Calculated Young's modulus and band gap of crystals that contain germanium

Here we compare 17 crystals that contain germanium. For each, the table gives the Young's modulus and band gap. These were calculated with rev-vdW-DF2, using CP2K 2026.2.

| crystal | structure | Young's modulus (GPa) | band gap (eV) |
|---|---|---|---|
| PtGe2 | Pnnm | 126.6 | 0.00 |
| GeC3 | P-4m2 | 521.4 | 1.48 |
| Ge3C | R3m | 124.3 | 0.00 |
| GeSn | zinc blende | 66.9 | 0.00 |
| GeO2 | rutile | 318.0 | 1.04 |
| ScGeBiTe4 | R3m | 56.5 | 0.72 |
| SiGe | R-3m | 131.7 | 0.36 |
| GeSeS | C2/m | 50.5 | 0.00 |
| GeSe | R-3m | 47.7 | 0.00 |
| GeSe | R3m | 63.6 | 0.54 |
| GeSn | R-3m | 51.5 | 0.00 |
| GePbSe2 | R3m | 38.5 | 0.33 |
| GeBiSbTe4 | R3m | 55.7 | 0.41 |
| Ge4Se3S | Pm | 46.0 | 0.87 |
| Ge4TeSe2S | Pm | 39.9 | 0.72 |
| Ge2TeS | P4/mmm | 96.4 | 0.00 |
| Ge2Sn2TeSe3 | Pm | 39.4 | 0.36 |

The Young's modulus is highest for GeC3 (521.4 GPa). It is lowest for GePbSe2 (38.5 GPa). In this table, knowing the Young's modulus of a crystal tells us little about its band gap.